For 10 crystals that contain tantalum, the table gives the density of states near the Fermi level and mean nearest-neighbour distance. These are calculated values, obtained with PBEsol in the unnamed plane-wave code.

\begin{tabular}{lrr}
\hline
crystal & DOS within 0.2 eV of the Fermi level (states/eV per atom) & mean nearest-neighbour distance (Å) \\
\hline
Ta2Br (C2/m) & 0.69 & 2.681 \\
TaWGe (P4/nmm) & 0.67 & 2.626 \\
TaPt6Mo (P-6m2) & 0.55 & 2.722 \\
TiTaN2 (P-3m1) & 0.54 & 2.160 \\
TaNbGe (P3m1) & 0.52 & 2.622 \\
ZrTi2TaN4 (C2/m) & 0.40 & 2.123 \\
TiTa2CN2 (Pm) & 0.36 & 2.080 \\
SrCaTa2O6 (I-42m) & 0.26 & 2.124 \\
TaSiC2 (R-3m) & 0.26 & 2.092 \\
Sr2TiTaO6 (P4/mmm) & 0.20 & 2.123 \\
\hline
\end{tabular}

There is a tendency for the mean nearest-neighbour distance and the density of states near the Fermi level to rise together: crystals with a larger mean nearest-neighbour distance usually have a higher density of states near the Fermi level. Sr2TiTaO6 and TiTa2CN2 go against this. Although Sr2TiTaO6 has the larger mean nearest-neighbour distance of the two (2.123 Å and 2.080 Å), its density of states near the Fermi level of 0.20 states/eV per atom is lower than the 0.36 states/eV per atom of TiTa2CN2.